For 9 sheets that contain hafnium, the band gap and ionisation energy were calculated in VASP with PBEsol. The results are tabulated here.

```
crystal	band gap (eV)	ionisation energy (eV)
Zr2Hf2TeSe3S4	0.00	5.323
ZrHf3Se8	0.38	5.482
Hf3SnSe7S	0.15	5.721
Hf2SnSe6	0.38	5.733
Hf2Sn2Se5S3	0.79	5.959
ZrHfBr2N2	1.76	6.193
Hf2SnS6	1.02	6.494
HfSnS4	0.25	6.503
Hf2SnO6	3.44	8.072
```

A higher ionisation energy mostly goes with a larger band gap in this table. HfSnS4 runs against this: its ionisation energy is higher than that of Hf2Sn2Se5S3 (6.503 eV against 5.959 eV), yet its band gap is smaller (0.25 eV against 0.79 eV). The 5 crystals that contain selenium have a mean ionisation energy of 5.644 eV, the others one of 6.816 eV. Zr2Hf2TeSe3S4 sits at the bottom in ionisation energy with 5.323 eV. Hf2SnO6 sits at the top with 8.072 eV.